# Calculated change in volume per atom and gap between filled and empty levels of point defects in crystals that contain sulfur

For 12 point defects in crystals that contain sulfur, we calculated the change in volume per atom and gap between filled and empty levels with r2SCAN, using the unnamed plane-wave code, and the results are collected in the table below.

```
crystal     crystal structure                      defect  change in volume (%)  gap between filled and empty levels (eV)
In2Ag2Se3S                 C2   O-doped, cell of 32 atoms                 −2.96                                     0.425
SnPbTeS                   R3m  Al-doped, cell of 28 atoms                 −2.89                                     0.000
Ge2Se3S                    C2                    8.33% As                 −0.90                                     0.985
MgHgS2                     Cm  Zn-doped, cell of 32 atoms                 −0.90                                     1.420
ScTlS2               P6_3/mmc  Hg-doped, cell of 32 atoms                 −0.45                                     0.000
Cu3AsS4                Pmn2_1   P-doped, cell of 32 atoms                  0.02                                     0.000
KYS2                     R-3m   P-doped, cell of 52 atoms                  0.36                                     0.000
Cu2SiS3                Cmc2_1  Se-doped, cell of 36 atoms                  0.95                                     1.496
Li2S             antifluorite                    12.5% Cl                  1.02                                     0.000
Mg2Zn3S5                  R3m  As-doped, cell of 30 atoms                  1.28                                     0.470
HgS               zinc blende  Pb-doped, cell of 32 atoms                  1.88                                     0.448
MgCu2SiS4              Pmn2_1  Sb-doped, cell of 32 atoms                  3.35                                     0.270
```

No clear connection between the change in volume per atom and the gap between filled and empty levels emerges from these values.